# Point defects in crystals that contain palladium: maximum shift of a host atom, density of states near the Fermi level and maximum atomic spin moment

The table below lists the maximum shift of a host atom, density of states near the Fermi level and maximum atomic spin moment of 8 point defects in crystals that contain palladium, all calculated with PBEsol in VASP.

| crystal | crystal structure | defect | max. shift of a host atom (Å) | DOS within 0.4 eV of the Fermi level (states/eV per atom) | max. spin moment of an atom (μB) |
|---|---|---|---|---|---|
| FeNiPd2 | P2/m | Ni-on-Pd antisite (next to 2 Fe, 4 Ni and 6 Pd), cell of 32 atoms | 0.054 | 1.04 | 3.02 |
| CoNi3Pd4 | R-3m | Pd-on-Co antisite, cell of 32 atoms | 0.055 | 1.40 | 1.97 |
| Ni2Pd | P-3m1 | Pd vacancy, cell of 26 atoms | 0.061 | 1.53 | 0.78 |
| CoPd | R-3m | Co vacancy, cell of 31 atoms | 0.078 | 1.20 | 1.90 |
| MnFeNi3Pd3 | P-4m2 | Mn vacancy, cell of 31 atoms | 0.080 | 0.83 | 3.69 |
| FeCoPd | Imm2 | Pd-on-Co antisite, cell of 27 atoms | 0.091 | 1.05 | 2.80 |
| MnPd | CsCl type | Pd vacancy, cell of 31 atoms | 0.121 | 0.65 | 3.81 |
| EuAl9CoPd | P-6m2 | Al vacancy (2-fold site), cell of 23 atoms | 0.191 | 0.53 | 6.59 |

The largest maximum shift of a host atom in the table belongs to the Al vacancy in EuAl9CoPd (0.191 Å). The smallest belongs to the Ni-on-Pd antisite in FeNiPd2 (0.054 Å). As a rough rule, crystals with a higher density of states near the Fermi level here tend to have a smaller maximum shift of a host atom, though not in every case. For the Pd vacancy in Ni2Pd and the Ni-on-Pd antisite in FeNiPd2, the density of states near the Fermi level is 1.53 states/eV per atom and 1.04 states/eV per atom, and the maximum shift of a host atom is 0.061 Å and 0.054 Å. Here the crystal with the higher density of states near the Fermi level has the larger maximum shift of a host atom, against the tendency. The mean maximum shift of a host atom is 0.062 Å for the 4 crystals that contain nickel and 0.120 Å for all the others.